Each of the 6 films with (110) faces that contain phosphorus in the table was calculated with LDA in GPAW, and the rows give the resulting ionisation energy and minimum direct gap. The structures used here had been relaxed beforehand with a different method, PBEsol.

```
crystal           crystal structure                     film  ionisation energy (eV)  minimum direct gap (eV)
Be5Sn5As4P6(110)                  –  10 Å, As at the surface                    4.99                      0.4
Ga2SbP(110)                       –    9 Å, P at the surface                    5.07                      0.4
Be5Sn5Sb4P6(110)                  –  10 Å, Sb at the surface                    4.80                      0.6
BeSnP2(110)                       –   10 Å, P at the surface                    5.30                      0.7
InP(110)                zinc blende                   12.5 Å                    5.30                      1.0
AlP(110)                zinc blende                   11.6 Å                    5.89                      1.6
```

No crystal here exceeds AlP(110) in ionisation energy, which reaches 5.89 eV, and none falls below Be5Sn5Sb4P6(110), which comes to 4.80 eV. In most pairs of crystals, the one with the higher ionisation energy also has the larger minimum direct gap. Compare Ga2SbP(110) with Be5Sn5Sb4P6(110): although Ga2SbP(110) has the higher ionisation energy, 5.07 eV as opposed to 4.80 eV, its minimum direct gap (0.4 eV) is smaller than that of Be5Sn5Sb4P6(110) (0.6 eV). Splitting the table into the 3 crystals that contain beryllium and the rest gives mean ionisation energy values of 5.03 eV and 5.42 eV.